### Computed Fermi velocity, lattice parameter a and formation energy for crystals of space group P4/mmm that contain indium

I ran WC calculations in GPAW for 6 crystals of space group P4/mmm that contain indium, and the table below gives the Fermi velocity, lattice parameter a and formation energy that came out of them.

```
crystal  mean Fermi velocity (×10⁵ m/s)   a (Å)  formation energy (eV/atom)
LiInO                              7.61  3.0018                     −1.1432
LiInS                              6.69  3.5157                     −0.5836
Zr2TiIn                            2.90  3.0476                     −0.1811
Ti2InW                             3.38  3.2690                     −0.2149
AlInAs2                            6.81  3.8808                     −0.1046
In2SbP                             7.58  4.0920                      0.0746
```

The formation energy and the lattice parameter a broadly go together here, so that a higher formation energy usually comes with a larger lattice parameter a. An example that does not follow the pattern is Zr2TiIn, whose formation energy of −0.1811 eV/atom exceeds the −0.5836 eV/atom of LiInS, while the lattice parameter a of Zr2TiIn (3.0476 Å) is smaller than that of LiInS (3.5157 Å). No crystal in the table has a lattice parameter a above that of In2SbP, which is 4.0920 Å, or below that of LiInO, which is 3.0018 Å.